This table gives the band gaps of 10 crystals that contain oxygen. The values come from r2SCAN calculations run in VASP 6.6.1. The crystal structures had been relaxed with PBEsol before these calculations. The mean atomic mass is not a result of the calculations. It follows from the formula.

```json
[
  {"crystal": "Na2O (Pn-3m)", "band gap (eV)": 1.03, "mean atomic mass (u)": 20.66},
  {"crystal": "Sc2SiGeO7 (Cm)", "band gap (eV)": 5.11, "mean atomic mass (u)": 27.51},
  {"crystal": "YbYAl2O6 (P-3m1)", "band gap (eV)": 4.42, "mean atomic mass (u)": 41.19},
  {"crystal": "TaAlGe2O6 (Fm-3m)", "band gap (eV)": 2.39, "mean atomic mass (u)": 44.92},
  {"crystal": "HfWSiGeO8 (Imm2)", "band gap (eV)": 0.00, "mean atomic mass (u)": 49.25},
  {"crystal": "Sr2HfTiO6 (P4/mcc)", "band gap (eV)": 3.14, "mean atomic mass (u)": 49.76},
  {"crystal": "SrZrTiPbO6 (P4mm)", "band gap (eV)": 2.21, "mean atomic mass (u)": 52.99},
  {"crystal": "Ba2TiSnO6 (P4mm)", "band gap (eV)": 3.02, "mean atomic mass (u)": 53.72},
  {"crystal": "Sr3CaHf2Sn2O12 (P-4)", "band gap (eV)": 4.97, "mean atomic mass (u)": 54.47},
  {"crystal": "BaAg2O2 (I4_1/amd)", "band gap (eV)": 2.22, "mean atomic mass (u)": 77.01}
]
```

Among these crystals, the band gap is largest for Sc2SiGeO7 (5.11 eV). It is smallest for HfWSiGeO8 (0.00 eV). The band gap varies without a clear pattern when the crystals are compared by mean atomic mass. HfWSiGeO8 and Sr2HfTiO6 have nearly the same mean atomic mass, at 49.25 u and 49.76 u. Their values of the band gap differ clearly, at 0.00 eV and 3.14 eV.